Young's modulus, transverse speed of sound and lattice parameter a of crystals with the zinc-blende structure

All Young's modulus, transverse speed of sound and lattice parameter a values in the following table come from TPSS calculations in VASP 6.6.1. The table covers 9 crystals with the zinc-blende structure.

| crystal | Young's modulus (GPa) | transverse speed of sound (km/s) | a (Å) |
|---|---|---|---|
| AlSb | 74.47 | 2.675 | 6.2080 |
| CdSe | 40.76 | 1.663 | 6.2012 |
| InAs | 64.20 | 2.152 | 6.1639 |
| InP | 78.81 | 2.587 | 5.9505 |
| GaAs | 103.09 | 2.850 | 5.7134 |
| AlAs | 102.81 | 3.352 | 5.7078 |
| AlP | 121.96 | 4.557 | 5.4909 |
| GaP | 129.45 | 3.604 | 5.4822 |
| AlN | 302.61 | 6.130 | 4.3869 |

On the whole, Young's modulus rises with transverse speed of sound in this table, though not in every case. Among the exceptions I count AlSb and InP. Here the crystal with the higher transverse speed of sound, AlSb (2.675 km/s against 2.587 km/s), has the lower Young's modulus (74.47 GPa against 78.81 GPa). I split the table into the 4 crystals that contain aluminium and the remaining ones. Their mean transverse speeds of sound are 4.178 km/s and 2.571 km/s. The transverse speed of sound ranges from 1.663 km/s for CdSe up to 6.130 km/s for AlN. Moving one element down its group gives AlP 4.557 km/s, GaP 3.604 km/s, InP 2.587 km/s. The transverse speed of sound decreases throughout.